# Debye temperature and band gap for a set of crystals of three elements

For 10 crystals of three elements, the Debye temperature and band gap below were computed with PBE using VASP 6.6.1.

| crystal | elastic Debye temperature (K) | band gap (eV) |
|---|---|---|
| TaNb3P4 (Pmm2) | 496 | 0.000 |
| RbNbN2 (R-3m) | 505 | 0.801 |
| Pb5Se4S (Immm) | 202 | 0.444 |
| TlCo3N (Pm-3m) | 395 | 0.000 |
| TiBeCo2 (Heusler) | 590 | 0.000 |
| Al4As3P (Pmm2) | 414 | 1.341 |
| WMo2O9 (Cmmm) | 629 | 0.000 |
| B3SbAs2 (Imm2) | 583 | 0.848 |
| YbZrSi2 (Amm2) | 371 | 0.000 |
| YCoO3 (Pnma) | 588 | 0.336 |

The band gap does not follow the Debye temperature in any clear way here. With Debye temperature 590 K for TiBeCo2 and 583 K for B3SbAs2, the two are close, yet their band gaps differ clearly: 0.000 eV against 0.848 eV.